Band gaps of crystals of two elements

For this table we took 14 crystals of two elements and ran r2SCAN0 calculations in VASP to get their band gaps. All the crystal structures had been relaxed beforehand with r2SCAN, and those were the structures the calculations used. We did not compute the mean atomic mass. We just read it off the chemical formula.

```
crystal               mean atomic mass (u)  band gap (eV)
GeO2 (Pccn)                           34.9           6.46
Mg2Ge (antifluorite)                  40.4           1.26
Ga4C3 (R-3m)                          45.0           1.91
Al2Ru (Fddd)                          51.7           1.35
Mg2Sn (antifluorite)                  55.8           0.00
Nb2O5 (Pbam)                          38.0           5.07
MgO (NiAs type)                       20.2           7.56
AlN (rock salt)                       20.5           7.31
Si3Ge (P2/m)                          39.2           1.91
CoF2 (P4_2/mnm)                       32.3           6.54
Si11Ge5 (Pm)                          42.0           1.60
CdS (zinc blende)                     72.2           3.07
MgS (NiAs type)                       28.2           5.60
Si7C (I-42m)                          26.1           1.73
```

The largest band gap in the table belonged to MgO (7.56 eV), and the smallest band gap belonged to Mg2Sn (0.00 eV). We saw mean atomic mass run against band gap in the main, so that a larger band gap usually went with a lower mean atomic mass. CdS and Mg2Ge were among the cases that broke the trend. With 3.07 eV, CdS had a band gap that was larger than the 1.26 eV of Mg2Ge, and still its mean atomic mass of 72.2 u was higher than the 40.4 u of Mg2Ge.